### Table of volume per atom and density for elemental crystals

The values below are calculated, not measured. They give the volume per atom and density of 6 elemental crystals, from PW91 runs in ABINIT 10.8.3.

| crystal | structure | volume per atom (Å³) | density (g/cm³) |
|---|---|---|---|
| Cu | I4/mmm | 12.0 | 8.76 |
| Al | fcc | 16.6 | 2.70 |
| Zr | hcp | 23.3 | 6.51 |
| Pb | hcp | 31.8 | 10.84 |
| Au | hcp | 18.1 | 18.12 |
| Sb | hcp | 27.5 | 7.34 |

The volume per atom ranges from 12.0 Å³ for Cu to 31.8 Å³ for Pb. We see no clear link between the volume per atom and the density in these data. The density of a crystal follows from two numbers. One is the mean atomic mass in u. The other is the volume per atom in Å³. Their ratio, times 1.6605, is the density in g/cm³.